The table lists the minimum direct gap, electron affinity and mean nearest-neighbour distance of 16 films that contain iodine, calculated with PBE in GPAW.

\begin{tabular}{lrrrrr}
\hline
crystal & crystal structure & film & minimum direct gap (eV) & electron affinity (eV) & mean nearest-neighbour distance (Å) \\
\hline
LiI(10-10) & wurtzite & 7.9 Å & 4.5 & 2.117 & 2.6911 \\
RbKIBr(110) & P4/mmm & 14.1 Å & 4.0 & 1.773 & 3.4986 \\
RbI(001) & – & 8 Å, Rb at the surface & 3.8 & 1.802 & 3.6621 \\
BaI2(001) & Pnma & 16.3 Å & 3.7 & 2.312 & 3.4899 \\
Na5I2Cl3(100) & C2/m & 18.4 Å & 3.6 & 3.009 & 2.8254 \\
CsI(110) & CsCl type & 6.6 Å & 3.4 & 1.596 & 3.9338 \\
Na3I2Cl(11-20) & P-3m1 & 8.8 Å & 3.4 & 2.411 & 2.9186 \\
Na3ICl2(11-20) & P-3m1 & 8.5 Å & 3.4 & 2.281 & 2.7931 \\
NaI(110) & rock salt & 11.3 Å & 3.1 & 2.469 & 3.1697 \\
CsTlI2(110) & – & 11 Å, Tl at the surface & 2.8 & 3.044 & 3.5573 \\
CsI3(001) & Pnma & 5.2 Å & 2.1 & 4.042 & 3.1856 \\
KInI2(010) & – & 12 Å, K at the surface & 1.4 & 2.351 & 3.3506 \\
Mg2AsI(11-20) & R3m & 8.8 Å & 1.4 & 3.740 & 2.6092 \\
LiGaAsI(11-20) & R3m & 8.3 Å & 1.4 & 3.718 & 2.5593 \\
Cu2HgI4(101) & I-42m & 5.6 Å & 1.3 & 4.054 & 2.5860 \\
Cs2PdI6(100) & I4/mmm & 13.8 Å & 0.5 & 5.387 & 3.0026 \\
\hline
\end{tabular}

On the whole, the electron affinity and the minimum direct gap move in opposite directions: where the electron affinity is larger, the minimum direct gap is mostly smaller. An exception can be seen in LiI(10-10) and CsI(110). With an electron affinity of 2.117 eV against 1.596 eV, LiI(10-10) has the larger electron affinity, and still its minimum direct gap is larger: 4.5 eV against 3.4 eV for CsI(110). No crystal in the table has an electron affinity above that of Cs2PdI6(100), which is 5.387 eV, and none has one below that of CsI(110), which is 1.596 eV.